Calculated values of band gap and effective electron mass for 9 crystals that contain oxygen follow. Method: PBEsol. Program: CP2K 2026.2. The crystal structures were relaxed beforehand with r2SCAN. Mean atomic mass is derived from composition and is not a calculated result.

```
crystal	structure	band gap (eV)	electron mass (mₑ)	mean atomic mass (u)
Zr3SiO8	Pmmm	1.351	0.86	35.81
GaI3O9	P6_3	3.223	0.78	45.72
SrCaHf2O6	I-42m	4.227	0.78	58.07
TaVO5	P2_1/m	1.518	2.40	44.56
BaSrHf2O6	I-42m	3.885	0.58	67.79
LaMgAlO4	Aem2	2.391	0.41	36.31
InNO4	P3_121	1.499	0.31	32.14
LaYTa2O8	C2	3.990	1.18	59.81
BaNaTiNbO6	F-43m	1.570	0.45	39.71
```

The band gap is largest for SrCaHf2O6 and smallest for Zr3SiO8, at 4.227 eV and 1.351 eV. As a rule, the mean atomic mass is higher where the band gap is larger.

The tendency fails for SrCaHf2O6 compared with BaSrHf2O6: band gap 4.227 eV against 3.885 eV, yet mean atomic mass 58.07 u against 67.79 u, so its mean atomic mass is lower despite its larger band gap. The same reversal holds for LaMgAlO4 relative to TaVO5: a larger band gap (2.391 eV against 1.518 eV) together with a lower mean atomic mass (36.31 u against 44.56 u).